### Surface energy and work function of films that contain gallium

Here are calculated values for 12 films that contain gallium, covering surface energy and work function, obtained with r2SCAN using VASP 6.6.1.

\begin{tabular}{lrrrr}
\hline
crystal & crystal structure & film & surface energy (J/m²) & work function (eV) \\
\hline
GaIn2Te3(100) & C2/m & 12.8 Å & 0.2 & 4.51 \\
MgGaIn2(110) & I-4m2 & 4.4 Å & 0.6 & 4.05 \\
TiGa3(111) & Cu3Au type & 4.5 Å & 0.9 & 4.34 \\
YGa3(111) & Cu3Au type & 9.7 Å & 1.0 & 3.91 \\
Sc4GaPt3(11-20) & R-3m & 11.6 Å & 1.2 & 3.76 \\
GaNiIrBi(010) & Pmn2\_1 & 10.5 Å & 1.5 & 4.30 \\
ThGaRh(10-10) & P-62m & 12.3 Å & 1.5 & 2.86 \\
MgSc2Ga2(100) & P4/mbm & 3.6 Å & 1.5 & 3.39 \\
ZnGaCuIr(100) & I-4m2 & 7.6 Å & 1.6 & 4.49 \\
YGaPt2(10-10) & P6\_3/mmc & 11.3 Å & 1.8 & 3.67 \\
GaNi7P2(100) & I4/mmm & 5.4 Å & 1.8 & 4.66 \\
Ti3Ga(0001) & P6\_3/mmc & 11.5 Å & 2.1 & 4.14 \\
\hline
\end{tabular}

In this table the surface energy and the work function show no clear relation to each other. GaNi7P2(100) has the largest work function in the table at 4.66 eV, while ThGaRh(10-10) has the smallest at 2.86 eV.